Calculations with WC in FLEUR have now been completed for 9 crystals that contain aluminium, and the table presents the resulting net spin moment per atom, density of states near the Fermi level and degree of spin polarisation near the Fermi level. Structural relaxation had been carried out in advance with r2SCAN, and the resulting geometries were used as given. The mean atomic mass is given by the composition and is therefore independent of the calculations reported here.

```
crystal     structure  mean atomic mass (u)  net moment per atom (μB)  DOS within 0.2 eV of the Fermi level (states/eV per atom)  degree of spin polarisation (%)
MnAl2          P4/mmm                 36.30                      0.42                                                      0.541                              7.7
AlInFe4B4        Cmmm                 40.84                      0.52                                                      0.455                             15.2
AlFe3C          Pm-3m                 41.31                      0.61                                                      0.950                             61.4
TaAlCo6         P-6m2                 70.19                      0.67                                                      1.325                             54.0
Mn4Al5Co       P4/mmm                 41.36                      0.93                                                      0.484                             30.0
Mn4Al5Ni       P4/mmm                 41.34                      0.93                                                      0.520                             30.2
Mn5Al4Ga       P4/mmm                 45.23                      1.01                                                      1.146                             53.0
Mn2AlCo4Ge     P4/mmm                 55.65                      1.13                                                      0.409                             93.7
Mn3AlC          Pm-3m                 40.76                      1.16                                                      1.061                             46.6
```

On the whole, mean atomic mass and degree of spin polarisation near the Fermi level move in the same direction across the table, although individual crystals depart from this. This does not hold for Mn4Al5Co and AlFe3C. The mean atomic mass is 41.36 u for Mn4Al5Co and 41.31 u for AlFe3C, while the degree of spin polarisation near the Fermi level is 30.0 % and 61.4 %, so the degree of spin polarisation near the Fermi level of Mn4Al5Co is lower.

For the 3 entries that contain cobalt, the mean degree of spin polarisation near the Fermi level amounts to 59.2 %, as against 35.7 % for the remainder. An almost identical mean atomic mass, 40.84 u for AlInFe4B4 and 41.31 u for AlFe3C, does not lead to a similar degree of spin polarisation near the Fermi level. The values are 15.2 % and 61.4 %.